## Computed minimum direct gap and lattice parameter c for crystals of space group I4_1/a

The table below gives calculated values of the minimum direct gap and lattice parameter c for 9 crystals of space group I4_1/a. All calculations used r2SCAN+SOC as implemented in the unnamed code.

| crystal | minimum direct gap (eV) | c (Å) |
|---|---|---|
| HfGeO4 | 5.1 | 10.52 |
| ZrHfO4 | 4.9 | 10.43 |
| BaMoO4 | 4.5 | 12.75 |
| SrMoO4 | 4.2 | 11.98 |
| CaMoO4 | 3.8 | 11.38 |
| MoPbO4 | 3.0 | 12.05 |
| AgTcO4 | 1.8 | 11.59 |
| SrWS4 | 1.5 | 15.62 |
| CaWS4 | 1.2 | 15.11 |

With few exceptions, the lattice parameter c is smaller where the minimum direct gap is larger. Exceptions do occur. BaMoO4 has a larger minimum direct gap than AgTcO4 (4.5 eV against 1.8 eV), yet its lattice parameter c is larger (12.75 Å against 11.59 Å). SrWS4 shows the largest lattice parameter c in the set, 15.62 Å, and ZrHfO4 the smallest, 10.43 Å.